### Computed mean nearest-neighbour distance, transverse speed of sound and elastic constant C11 for a set of crystals of two elements

The table lists 10 crystals of two elements with their mean nearest-neighbour distance, transverse speed of sound and elastic constant C11, calculated with MACE-MPA-0 in MACE 0.3.16. Unlike the other columns, the mean atomic mass is fixed by the formula.

| crystal | structure | mean nearest-neighbour distance (Å) | mean atomic mass (u) | transverse speed of sound (km/s) | C11 (GPa) |
|---|---|---|---|---|---|
| Mg7Mn | Fm-3m | 3.1193 | 28.1 | 3.004 | 55 |
| BaLi5 | P6/mmm | 3.1501 | 28.7 | 2.054 | 20 |
| AlP | zinc blende | 2.3769 | 29.0 | 4.367 | 131 |
| TiP | rock salt | 2.4644 | 39.4 | 4.522 | 308 |
| ZrN | NiAs type | 2.3081 | 52.6 | 4.388 | 429 |
| Fe4Ni | I4/m | 2.4705 | 56.4 | 3.088 | 285 |
| FeRu7 | Fm-3m | 2.6887 | 95.4 | 3.912 | 449 |
| HgS | rock salt | 2.7965 | 116.3 | 1.514 | 92 |
| SmY | NiAs type | 3.5739 | 119.6 | 2.050 | 75 |
| LiPt3 | Cu3Au type | 2.7305 | 148.0 | 2.136 | 242 |

The highest elastic constant C11 in the table is found for FeRu7 (449 GPa), the lowest for BaLi5 (20 GPa). As a rule, the elastic constant C11 falls as the mean nearest-neighbour distance rises in this table. FeRu7 and AlP run against this. FeRu7 has the larger mean nearest-neighbour distance (2.6887 Å against 2.3769 Å), but its elastic constant C11, 449 GPa, is higher than the 131 GPa of AlP. The mean nearest-neighbour distance of FeRu7 (2.6887 Å) is close to that of LiPt3 (2.7305 Å). Their elastic constants C11, 449 GPa and 242 GPa, differ clearly.